The band gap and formation energy of 15 crystals of space group Fm-3m that contain zirconium appear in the table that follows. They come from calculations with PBE, carried out in CP2K. The mean atomic mass is simply worked out from the formula, and so stands apart from the calculated values.

```
crystal,band gap (eV),formation energy (eV/atom),mean atomic mass (u)
Mg7Zr,0.0,0.055,32.67
NaLaZr2O6,2.8,-3.056,44.03
BaCaZr2O6,3.1,-3.209,45.59
Zr8C7N,0.0,-1.074,51.74
Ba2ZrFeO6,0.0,-2.576,51.77
Zr8CN7,0.0,-1.743,52.49
Sr2ZrHfO6,3.5,-3.344,54.09
Ba2ZrNbO6,0.0,-3.045,55.48
Ba2ZrHfO6,3.3,-3.366,64.04
ZrTiPb2O6,2.3,-2.364,64.95
ZrFePb2O6,0.0,-1.777,65.75
ZrNbPb2O6,0.0,-2.194,69.45
ZrZn3,0.0,-0.149,71.84
ZrSnPb2O6,2.5,-1.874,72.03
ZrHfPb2O6,2.4,-2.519,78.01
```

Of all the crystals listed, Mg7Zr has the highest formation energy (0.055 eV/atom) and Ba2ZrHfO6 the lowest (-3.366 eV/atom). The formation energy and the band gap broadly move in opposite directions: the crystals with a higher formation energy are, for the most part, those with a smaller band gap. Compare ZrSnPb2O6 with Ba2ZrNbO6: ZrSnPb2O6 has the higher formation energy, -1.874 eV/atom as against -3.045 eV/atom, and yet its band gap (2.5 eV) is larger than that of Ba2ZrNbO6 (0.0 eV).